# Films that contain gallium: ionisation energy and band gap

Below you will find 13 films that contain gallium with their ionisation energy and band gap, all of them computed with HSE06@PBE in GPAW 26.7.0. The crystal structures were relaxed beforehand with a different method, PBEsol.

```
crystal             crystal structure    film  ionisation energy (eV)  band gap (eV)
Ga3InAs2P2(010)                    Cm   4.0 Å                    5.74          2.321
Al3Ga2AsP4(010)                    Cm   5.8 Å                    5.94          1.058
AlGaInAs3(010)                     Cm   8.2 Å                    5.45          1.741
Ga4InAs2P3(010)                    Cm   4.0 Å                    5.78          2.390
GaP(110)                  zinc blende  11.5 Å                    5.75          1.780
NbGaO4(100)                     I-4m2   5.7 Å                    7.72          3.906
AlGa2In3As3P3(010)                 Cm   6.1 Å                    5.58          1.004
Ga4Sb2AsP(010)                     Cm   4.1 Å                    5.39          1.882
GaInP2(11-20)                    P3m1   4.0 Å                    6.14          2.603
AlGaInN3(010)                      Cm   9.7 Å                    6.35          2.366
AlGa2As3(010)                      Cm  18.1 Å                    5.38          1.504
Al3Ga2P4N(010)                     Cm   7.4 Å                    6.05          2.262
Ga3SbAs2(100)                      C2   6.2 Å                    5.22          0.649
```

The band gap ranges from 0.649 eV for Ga3SbAs2(100) to 3.906 eV for NbGaO4(100). Crystals with a larger band gap mostly have a higher ionisation energy as well.

Ga4Sb2AsP(010) and Al3Ga2AsP4(010) go against this. The band gap of Ga4Sb2AsP(010) is larger (1.882 eV against 1.058 eV), but its ionisation energy is lower than that of Al3Ga2AsP4(010) (5.39 eV against 5.94 eV). Taking the 8 crystals that contain arsenic on their own, their band gap averages 1.569 eV, against 2.583 eV for the rest.